Crystals that contain bismuth and their volume per atom and formation energy

Calculations with SevenNet at the SevenNet-l3i5 level furnish the volume per atom and formation energy of the 13 crystals that contain bismuth collected in the following table.

```
crystal             structure  volume per atom (Å³)  formation energy (eV/atom)
BaReBi2                 I-4m2                31.552                     -0.0503
BaSrCrBiSe6             F-43m                29.206                     -0.8260
Mg3Bi2                  P-3m1                28.897                     -0.1891
SrCrPbBiSe6             F-43m                28.632                     -0.4206
Gd2BiN                 P4/nmm                23.884                     -1.2525
CuBi                NiAs type                21.844                      0.1069
GaPd3BiS2                R-3m                19.154                     -0.3378
BaBiO3       cubic perovskite                17.340                     -1.8050
BiSbAsPO8                  Pm                14.936                     -1.5840
CaAlPbBiO6              F-43m                12.904                     -1.7554
LaGa2BiO6               I-42m                12.021                     -2.0428
BiF3                    Fm-3m                11.955                     -2.2263
NaTi2BiO6               Fm-3m                11.799                     -2.3343
```

In most cases, the crystal with the larger volume per atom of a given pair is also the one with the higher formation energy. Compare BaSrCrBiSe6 with CuBi. With 29.206 Å³ against 21.844 Å³, BaSrCrBiSe6 has a larger volume per atom, yet its formation energy of -0.8260 eV/atom is lower than the 0.1069 eV/atom of CuBi.

Likewise, Gd2BiN has a larger volume per atom than GaPd3BiS2 (23.884 Å³ and 19.154 Å³ respectively), but the formation energy of Gd2BiN, at -1.2525 eV/atom, is lower than that of GaPd3BiS2, at -0.3378 eV/atom. Of the crystals in the table, CuBi has the highest formation energy, at 0.1069 eV/atom, and NaTi2BiO6 the lowest, at -2.3343 eV/atom. For the other crystals the mean formation energy is -0.6495 eV/atom, while for the 5 that contain oxygen it is -1.9043 eV/atom.

These results do not show that all of the crystals can be made. Some of them have so far been described only on paper.